# Calculated band gap and mean nearest-neighbour distance of crystals of space group R-3 that contain selenium

The table covers 12 crystals of space group R-3 that contain selenium. Their band gap and mean nearest-neighbour distance were obtained from calculations with r2SCAN in VASP 6.6.1.

| crystal | band gap (eV) | mean nearest-neighbour distance (Å) |
|---|---|---|
| TlMo6Se8 | 0.00 | 2.5776 |
| AlInSe3 | 0.66 | 2.5721 |
| PdPt3Se8 | 0.00 | 2.5502 |
| Li2MoGeSe6 | 0.00 | 2.5323 |
| ScCu3Se3 | 1.04 | 2.4529 |
| CoNiSe3 | 0.00 | 2.3625 |
| LaScB2Se6 | 1.83 | 2.1347 |
| Mg6TeSeO12 | 3.42 | 1.9038 |
| Mg6WSeO12 | 3.50 | 1.9030 |
| W3SeO12 | 2.27 | 1.8469 |
| WSe3O12 | 1.44 | 1.8038 |
| WSeO6 | 1.77 | 1.7951 |

Averaged over the 5 crystals that contain oxygen, the band gap is 2.48 eV, against 0.50 eV for the rest. A larger band gap mostly goes with a smaller mean nearest-neighbour distance. Mg6TeSeO12 has a larger band gap than WSe3O12, 3.42 eV against 1.44 eV, but a larger mean nearest-neighbour distance, 1.9038 Å against 1.8038 Å. This runs against the trend.